The table lists the elastic constant C12 and shear modulus of 18 crystals of space group P4mm that contain copper. All values were calculated with PET-OMat-S in UPET 0.3.1.

| crystal | C12 (GPa) | shear modulus (GPa) |
|---|---|---|
| AlGaNi2Cu2Ru2 | 178 | 58.25 |
| CoNi2Cu4Pt | 174 | 41.37 |
| TiNb2CoCu6 | 157 | 32.81 |
| Al3NiCuPt | 143 | 41.82 |
| TiCoCuRu | 141 | 72.14 |
| Co3Cu3Pt2 | 139 | 73.46 |
| TiTaCuRu | 135 | 70.59 |
| TiAlNiCu | 134 | 30.52 |
| Al3CoNiCu | 123 | 70.13 |
| InCoCu2 | 122 | 29.13 |
| TaAlCoCu | 120 | 73.69 |
| Al7Ni2Cu3Ru2 | 120 | 70.08 |
| CrInCoCu | 116 | 37.52 |
| Mn2Ni3Cu3 | 115 | 65.58 |
| Ti2CuAg | 105 | 49.30 |
| Cd3CoCu3Ag | 69 | 26.46 |
| TiAlInCu | 66 | 51.25 |
| Mn2Cu2AsP | 54 | 39.66 |

At the top of the range in shear modulus stands TaAlCoCu, with 73.69 GPa. At the bottom stands Cd3CoCu3Ag, with 26.46 GPa. In this table, no clear relation is seen between shear modulus and elastic constant C12. Of these crystals, 4 contain ruthenium. Their mean shear modulus is 67.77 GPa. For the others, it is 47.34 GPa.